### Crystals of three elements: volumes per atom

We calculated the volumes per atom for 11 crystals of three elements with PBE in VASP 6.6.1, and the results are listed below. The mean atomic mass in the table is not a result of the calculations. It follows directly from the chemical formula. Expect the PBE densities to be slightly too low, because the volumes usually come out slightly larger than measured.

```json
[
  {"crystal": "TbCrC4", "structure": "Pbam", "volume per atom (Å³)": 9.52, "mean atomic mass (u)": 43.16},
  {"crystal": "MnMoN", "structure": "Imma", "volume per atom (Å³)": 11.10, "mean atomic mass (u)": 54.97},
  {"crystal": "Li6SeC", "structure": "P-6m2", "volume per atom (Å³)": 13.35, "mean atomic mass (u)": 16.58},
  {"crystal": "KNaF2", "structure": "P4/mmm", "volume per atom (Å³)": 16.98, "mean atomic mass (u)": 25.02},
  {"crystal": "Ba2SO5", "structure": "C2/m", "volume per atom (Å³)": 18.43, "mean atomic mass (u)": 48.34},
  {"crystal": "Sr2Cd5Ni5", "structure": "P-6m2", "volume per atom (Å³)": 20.24, "mean atomic mass (u)": 85.90},
  {"crystal": "AgGaS2", "structure": "I-42d", "volume per atom (Å³)": 22.10, "mean atomic mass (u)": 60.43},
  {"crystal": "MgAgSb", "structure": "P4/nmm", "volume per atom (Å³)": 22.81, "mean atomic mass (u)": 84.64},
  {"crystal": "LaOs4Sb12", "structure": "Im-3", "volume per atom (Å³)": 24.60, "mean atomic mass (u)": 138.88},
  {"crystal": "Pb6Se5O", "structure": "C2/m", "volume per atom (Å³)": 28.23, "mean atomic mass (u)": 137.84},
  {"crystal": "KNaBr3", "structure": "R-3c", "volume per atom (Å³)": 33.53, "mean atomic mass (u)": 60.36}
]
```

The largest volume per atom belongs to KNaBr3 (33.53 Å³), and the smallest to TbCrC4 (9.52 Å³). There is a tendency here: a higher mean atomic mass usually goes along with a larger volume per atom. The trend is not followed by Sr2Cd5Ni5 and KNaBr3. The mean atomic mass of Sr2Cd5Ni5 is higher (85.90 u, against 60.36 u for KNaBr3), while the volume per atom of Sr2Cd5Ni5, at 20.24 Å³, is smaller than the 33.53 Å³ of KNaBr3. A similar mean atomic mass does not mean a similar volume per atom: AgGaS2 and KNaBr3 have 60.43 u and 60.36 u, but 22.10 Å³ and 33.53 Å³.